### Calculated mean nearest-neighbour distance and maximum zone-centre phonon frequency without LO shift of crystals that contain indium

Calculations with optB88-vdW in CP2K provide the mean nearest-neighbour distance and maximum zone-centre phonon frequency without LO shift of 11 crystals that contain indium, which are set out in the table below. It should be kept in mind that the mean atomic mass is determined by the formula and is not an outcome of the calculations.

```
crystal      structure  mean nearest-neighbour distance (Å)  mean atomic mass (u)  max. phonon at Γ, no LO shift (cm⁻¹)
InRh         CsCl type                                2.817                 108.9                                159.43
InAs       zinc blende                                2.691                  94.9                                201.19
InSe          P6_3/mmc                                2.697                  96.9                                215.36
InTlSe2         I4/mcm                                2.877                 119.3                                218.82
InP        zinc blende                                2.590                  72.9                                286.42
In5As4P           Imm2                                2.654                  90.5                                294.15
AlIn2Sb2P        I-4m2                                2.669                  88.5                                314.85
K2GaInS4           I-4                                2.547                  48.9                                346.39
AlInAsP            R3m                                2.501                  61.9                                363.38
In4P3Cl3           P-1                                2.583                  65.9                                397.65
GaInAsN           P3m1                                2.281                  68.4                                565.06
```

Of all the crystals listed, GaInAsN shows the highest maximum zone-centre phonon frequency without LO shift (565.06 cm⁻¹), while the lowest maximum zone-centre phonon frequency without LO shift belongs to InRh (159.43 cm⁻¹). On the whole, crystals with a higher maximum zone-centre phonon frequency without LO shift tend to have a smaller mean nearest-neighbour distance, although the tendency is not without exceptions.

The comparison between InTlSe2 and InAs does not fit this picture. The maximum zone-centre phonon frequency without LO shift of InTlSe2 is 218.82 cm⁻¹, higher than the 201.19 cm⁻¹ of InAs, but the mean nearest-neighbour distance of InTlSe2 is larger, at 2.877 Å compared with 2.691 Å. Likewise, AlIn2Sb2P has a higher maximum zone-centre phonon frequency without LO shift than InP, with 314.85 cm⁻¹ as opposed to 286.42 cm⁻¹, but its mean nearest-neighbour distance is larger: 2.669 Å for AlIn2Sb2P and 2.590 Å for InP.